# Minimum direct gap and ionisation energy for sheets that contain tellurium

The calculations covered 13 sheets that contain tellurium. They were done in GPAW 26.7.0 with PBE+D3. The table records the minimum direct gap and ionisation energy for each. A prior relaxation with PBE+D3(BJ) supplied the crystal structures.

| crystal | form | minimum direct gap (eV) | ionisation energy (eV) |
|---|---|---|---|
| Sb2Te3 | parallel, Te over Sb | 0.55 | 4.45 |
| BiSbTe3 | 3 layers | 0.39 | 4.51 |
| CuTe2Cl | single layer | 0.89 | 4.69 |
| As2Te3 | 3 layers | 0.54 | 4.71 |
| BiSb3Te6 | 2 layers | 0.45 | 4.73 |
| InTe | 2 layers | 1.04 | 4.75 |
| BiSb3Te5Se | 2 layers | 0.40 | 4.75 |
| Sb4Te3Se3 | single layer | 0.66 | 4.78 |
| In2Te5 | 2 layers | 1.05 | 4.95 |
| Bi2Sb2Te5Se | single layer | 1.12 | 4.95 |
| Bi3SbTe6 | single layer | 1.20 | 5.04 |
| BiSbTeSe2 | single layer | 1.21 | 5.40 |
| Li2TeO3 | 2 layers | 3.62 | 5.40 |

The largest minimum direct gap belonged to Li2TeO3. It came to 3.62 eV. The smallest belonged to BiSbTe3, at 0.39 eV. We saw a tendency in the table. Where the ionisation energy was higher, the minimum direct gap was mostly larger too.

Compare BiSb3Te5Se with CuTe2Cl. The ionisation energy of BiSb3Te5Se was 4.75 eV, that of CuTe2Cl was 4.69 eV. The minimum direct gap came to 0.40 eV and 0.89 eV. So the minimum direct gap of BiSb3Te5Se was smaller, against the tendency. BiSb3Te6 was another exception. Its ionisation energy was higher than that of Sb2Te3 (4.73 eV against 4.45 eV). Yet its minimum direct gap was smaller than that of Sb2Te3 (0.45 eV against 0.55 eV).